# The density, minimum direct gap, volume per atom and formation energy of crystals that contain boron as calculated

The density, minimum direct gap, volume per atom and formation energy shown in the table for 13 crystals that contain boron are not measured but computed, using r2SCAN+D3(BJ) as implemented in the unnamed code.

```
crystal	density (g/cm³)	minimum direct gap (eV)	volume per atom (Å³)	formation energy (eV/atom)
AlGa2BAs4 (Pmm2)	4.119	1.25	24.03	0.249
AlGa2BP4 (Pmm2)	2.897	1.78	21.58	0.109
AlB3As4 (Imm2)	3.697	0.38	20.16	0.428
InBPN (P-6m2)	4.077	0.96	17.37	0.296
AuBS2 (I-42d)	7.153	2.07	15.78	-0.202
CuBS2 (I-42d)	4.150	1.93	13.85	-0.517
GaB3AsN3 (Pmm2)	3.718	1.16	12.23	-0.254
AlB3AsN3 (Pmm2)	3.071	1.14	11.92	-0.449
GaB2N3 (R32)	3.428	1.08	10.77	-0.582
AlB2N3 (R32)	2.376	1.76	10.55	-0.902
BSbO4 (I4_1/amd)	6.102	2.54	8.92	-1.841
NbBO4 (I4_1/amd)	5.263	3.17	8.82	-2.821
TaBO4 (I4_1/amd)	8.049	4.11	8.79	-2.955
```

On the whole, the formation energy and the volume per atom rise together: where the formation energy is higher, the volume per atom is mostly larger too, with some exceptions. Compare AlB3As4 with AlGa2BAs4: AlB3As4 has the higher formation energy, 0.428 eV/atom against 0.249 eV/atom, while its volume per atom of 20.16 Å³ is smaller than the 24.03 Å³ of AlGa2BAs4. The 3 crystals that contain oxygen have a mean formation energy of -2.539 eV/atom, compared with -0.182 eV/atom for the remaining ones. These calculations cannot tell us whether each of the crystals can be made, and some of them have so far existed only on paper.